### Crystals that contain calcium and their mean nearest-neighbour distance and formation energy

This page gathers mean nearest-neighbour distance and formation energy for 7 crystals that contain calcium. None of these numbers are measured. They come from revTPSS calculations run in VASP 6.6.1.

| crystal | structure | mean nearest-neighbour distance (Å) | formation energy (eV/atom) |
|---|---|---|---|
| Ca3In | Fm-3m | 3.4673 | -0.2212 |
| CaGe2 | R-3m | 2.7024 | -0.5552 |
| SrCaMg4Sb4 | C2/m | 2.9478 | -0.7716 |
| CaBr2 | fluorite | 3.0954 | -2.1298 |
| CaCl2 | fluorite | 2.9120 | -2.4365 |
| SrCaO2 | P4/nmm | 2.4156 | -2.8598 |
| CaF2 | fluorite | 2.3701 | -3.9280 |

The largest mean nearest-neighbour distance in the table belongs to Ca3In (3.4673 Å). The smallest mean nearest-neighbour distance belongs to CaF2 (2.3701 Å). Crystals with a higher formation energy tend to have a larger mean nearest-neighbour distance as well, though not in every case. Compare CaGe2 with CaBr2: CaGe2 has a higher formation energy (-0.5552 eV/atom versus -2.1298 eV/atom), and still its mean nearest-neighbour distance of 2.7024 Å is smaller than the 3.0954 Å of CaBr2. Replacing one element by the next heavier member of its group raises the mean nearest-neighbour distance at each step: CaF2 2.3701 Å, CaCl2 2.9120 Å, CaBr2 3.0954 Å.